Below are calculated mean nearest-neighbour distance and net spin moment per atom for 15 films with (110) faces. The calculations used PBEsol and ran in Quantum ESPRESSO.

\begin{tabular}{lrrrr}
\hline
crystal & crystal structure & film & mean nearest-neighbour distance (Å) & net moment per atom (μB) \\
\hline
MnPd(110) & CsCl type & 17.4 Å & 2.63 & 2.220 \\
MnFe2NiPt2(110) & P4/mmm & 7.6 Å & 2.51 & 1.871 \\
FeW3(110) & Fm-3m & 4.4 Å & 2.49 & 0.393 \\
ZrV2Pt2Si(110) & – & 8 Å, Zr at the surface & 2.48 & 0.328 \\
Fe2CoMo(110) & – & 8 Å, Mo at the surface & 2.43 & 1.362 \\
Fe2CoNi2(110) & I4mm & 5.2 Å & 2.43 & 1.748 \\
V2FeRu(110) & P4/mmm & 8.3 Å & 2.41 & 0.109 \\
AlFe2Co(110) & – & 8 Å, Al at the surface & 2.41 & 1.578 \\
FeCo2Ni(110) & P4/mmm & 5.2 Å & 2.41 & 1.732 \\
Ni3Cu2(110) & I4/mmm & 7.0 Å & 2.41 & 0.291 \\
Ni(110) & – & 7 Å, Ni at the surface & 2.37 & 0.682 \\
Fe3Ni2(110) & – & 8 Å, Fe at the surface & 2.33 & 1.919 \\
Fe5Co2(110) & C2/m & 3.8 Å & 2.32 & 2.507 \\
FeNiB(110) & Fmmm & 7.1 Å & 2.03 & 0.737 \\
TiTaO4(110) & I4\_1md & 4.7 Å & 1.89 & 0.167 \\
\hline
\end{tabular}

At the top for net spin moment per atom stands Fe5Co2(110), with 2.507 μB. At the bottom stands V2FeRu(110), with 0.109 μB. The mean nearest-neighbour distance and the net spin moment per atom vary here without a clear connection. The 5 crystals that contain cobalt have a mean net spin moment per atom of 1.785 μB. The others average 0.872 μB.